This entry collects Fermi velocity and density of states near the Fermi level for 8 crystals of the Cu3Au type. The values come from PBEsol calculations carried out in Elk 10.4.9. The geometries come from an earlier relaxation with PBE. No calculation is needed for the mean atomic mass, which is determined by the formula.

```
crystal,mean atomic mass (u),mean Fermi velocity (×10⁵ m/s),DOS within 0.2 eV of the Fermi level (states/eV per atom)
Pt3Sn,176.0,2.990,0.3
InPt3,175.0,3.809,0.8
ScPt3,157.5,3.815,0.7
InCd3,113.0,12.880,0.4
MnZn3,62.8,5.030,0.6
Li3In,33.9,8.061,0.4
Mg3Al,25.0,10.088,0.4
LiAl3,22.0,11.953,0.3
```

The Fermi velocity and the mean atomic mass tend to move in opposite directions across the table. The tendency does not hold for InCd3 and Li3In. Although InCd3 has a higher mean atomic mass (113.0 u, against 33.9 u for Li3In), its Fermi velocity of 12.880 ×10⁵ m/s is higher than the 8.061 ×10⁵ m/s of Li3In. In terms of Fermi velocity, InCd3 comes top with 12.880 ×10⁵ m/s and Pt3Sn bottom with 2.990 ×10⁵ m/s.